# Results for crystals with the rock-salt structure that contain selenium: formation energy and Fermi velocity

The table lists the formation energy and Fermi velocity of 9 crystals with the rock-salt structure that contain selenium, calculated with LDA in CP2K.

```
crystal  formation energy (eV/atom)  mean Fermi velocity (×10⁵ m/s)
InSe                          -0.47                            9.18
YSe                           -1.94                            9.09
CdSe                          -0.45                            4.55
LaSe                          -2.04                            8.41
GaSe                          -0.41                           10.74
BiSe                          -0.13                           10.72
HgSe                          -0.14                            7.25
ScSe                          -1.78                            6.97
CuSe                          -0.10                            8.86
```

The formation energy ranges from -2.04 eV/atom for LaSe to -0.10 eV/atom for CuSe. The formation energy and the Fermi velocity vary here without an evident connection. In the series ScSe -1.78 eV/atom, YSe -1.94 eV/atom, LaSe -2.04 eV/atom, one element moves down a group, and the formation energy falls at each step.